### The bulk modulus and Debye temperature of crystals that contain antimony from calculation

We calculated the bulk modulus and Debye temperature of 11 crystals that contain antimony with PBEsol in the unnamed code and list the results below.

| crystal | structure | bulk modulus (GPa) | elastic Debye temperature (K) |
|---|---|---|---|
| Ga3SbAsP | Cm | 66.7 | 326 |
| Ba2ScSbO6 | P4/mmm | 142.4 | 525 |
| InCuAuSb | P3m1 | 94.6 | 222 |
| Al4GeSb2Te | I-42m | 53.5 | 289 |
| TaSiSb | P4/nmm | 150.9 | 401 |
| Ga2InSb3 | Imm2 | 48.1 | 230 |
| Ga4In3Sb7 | R3m | 46.6 | 219 |
| BaNa4SrCd2Sb4 | Pm | 30.9 | 188 |
| In4GeSb2Se | I-42m | 44.0 | 198 |
| In7Sb2As4P | R3m | 52.0 | 221 |
| Al3InSb3As | Pm | 53.7 | 267 |

Among these crystals, the bulk modulus is highest for TaSiSb (150.9 GPa) and lowest for BaNa4SrCd2Sb4 (30.9 GPa). Ordered by bulk modulus, the crystals fall roughly into the same order of Debye temperature. InCuAuSb is an exception: its bulk modulus is higher than that of Al4GeSb2Te (94.6 GPa against 53.5 GPa), yet its Debye temperature is lower (222 K against 289 K).